Crystals of space group R-3m that contain oxygen: effective hole mass and band gap

For 6 crystals of space group R-3m that contain oxygen, the table gives effective hole mass and band gap as calculated with r2SCAN+D3(BJ) in the unnamed plane-wave code. The formula alone fixes the mean atomic mass, so it is not a result of the calculations.

| crystal | mean atomic mass (u) | hole mass (mₑ) | band gap (eV) |
|---|---|---|---|
| ScZn2Ga3O8 | 36.6 | 1.484 | 3.3 |
| Sc3Zn2GaO8 | 33.1 | 1.261 | 3.7 |
| LiScO2 | 21.0 | 1.171 | 4.4 |
| Mg3Zn2O5 | 28.4 | 1.129 | 3.8 |
| ScAgO2 | 46.2 | 0.707 | 2.5 |
| ScAuO2 | 68.5 | 0.393 | 2.2 |

The order by mean atomic mass is that by band gap, turned around exactly. Of all entries, LiScO2 has the largest band gap (4.4 eV) and ScAuO2 the smallest (2.2 eV).